### Screening results: surface energy, electron affinity, ionisation energy and minimum direct gap for films with (001) faces that contain oxygen

We ran r2SCAN calculations in GPAW for 6 films with (001) faces that contain oxygen. The table gives the resulting surface energy, electron affinity, ionisation energy and minimum direct gap for each of them.

| crystal | crystal structure | film | surface energy (J/m²) | electron affinity (eV) | ionisation energy (eV) | minimum direct gap (eV) |
|---|---|---|---|---|---|---|
| BiPO4(001) | Cmcm | 7.2 Å | 0.4 | 2.843 | 7.42 | 4.643 |
| HfTiO4(001) | C2/m | 6.5 Å | 0.7 | 3.219 | 6.97 | 3.880 |
| TiO2(001) | Pnma | 4.5 Å | 0.9 | 4.083 | 6.65 | 2.571 |
| AgReO4(001) | I4_1/a | 5.7 Å | 0.3 | 5.072 | 7.32 | 2.401 |
| SnO2(001) | P4_2/mnm | 8.0 Å | 2.2 | 5.603 | 6.70 | 1.109 |
| HfMoN2O2(001) | C2/m | 13.0 Å | 0.6 | 5.852 | 7.28 | 1.532 |

Crystals with a higher ionisation energy mostly have a lower surface energy, though the trend is not strict. Not every crystal fits, though. BiPO4(001) has an ionisation energy of 7.42 eV against 7.32 eV for AgReO4(001), but its surface energy, at 0.4 J/m², is higher than the 0.3 J/m² of AgReO4(001). The highest surface energy belongs to SnO2(001) and the lowest surface energy to AgReO4(001), with 2.2 J/m² and 0.3 J/m² respectively.